Listed here are 7 crystals that contain nitrogen with their band gap and volume per atom, all calculated with LDA using CP2K 2026.2. LDA usually gives volumes slightly smaller than measured ones, and so densities slightly too high.

```
crystal	structure	band gap (eV)	volume per atom (Å³)
In2BrN	P-6m2	0.00	24.7
B3SbN4	Pmm2	0.00	13.0
MgSiN2	R3m	1.66	10.7
Sc2AlInN4	Pmmm	0.69	10.6
ZnSiN2	P2_1/c	3.50	10.6
AlBN2	Pmc2_1	4.10	7.8
B4AsN3	P-43m	0.78	7.5
```

There is a general tendency for a larger volume per atom to be accompanied by a smaller band gap. One departure from the tendency involves ZnSiN2 and B4AsN3. Although ZnSiN2 has the larger volume per atom of the two, at 10.6 Å³ against 7.5 Å³, its band gap of 3.50 eV is larger than the 0.78 eV of B4AsN3. A nearly identical volume per atom need not mean a similar band gap, as MgSiN2 (10.7 Å³, 1.66 eV) and ZnSiN2 (10.6 Å³, 3.50 eV) show.